The data set covers 9 films with (010) faces. Their minimum direct gap, ionisation energy and electron affinity are computed values, from PBE0@PBE calculations run in GPAW 26.7.0. The crystal structures had been relaxed beforehand with r2SCAN, not with the method used for these calculations.

| crystal | crystal structure | film | minimum direct gap (eV) | ionisation energy (eV) | electron affinity (eV) |
|---|---|---|---|---|---|
| RbK2Cl3(010) | Immm | 12.7 Å | 6.87 | 7.5 | 0.667 |
| Al2SiGeO7(010) | Cm | 11.8 Å | 5.69 | 8.8 | 3.227 |
| NaNO2(010) | Imm2 | 8.1 Å | 4.57 | 7.9 | 3.354 |
| Y2O3(010) | Pccn | 18.2 Å | 4.29 | 5.5 | 1.226 |
| AlGa4InN6(010) | Cm | 9.8 Å | 3.58 | 7.2 | 3.614 |
| Lu2Se3(010) | Immm | 8.3 Å | 3.27 | 6.4 | 3.203 |
| Al2GaInSbAs3(010) | Cm | 8.3 Å | 2.58 | 5.7 | 3.429 |
| Si2Ge3Sn(010) | Imm2 | 6.1 Å, H-capped | 2.43 | 4.9 | 2.592 |
| Pb3Se2S(010) | Immm | 12.1 Å | 2.40 | 5.2 | 2.842 |

Sorting the table by ionisation energy shows that the minimum direct gap is mostly larger where the ionisation energy is higher, though not in every case. The trend does not hold for Lu2Se3(010) and Y2O3(010). Although Lu2Se3(010) has the higher ionisation energy of the two (6.4 eV versus 5.5 eV), its minimum direct gap of 3.27 eV is smaller than that of Y2O3(010) (4.29 eV).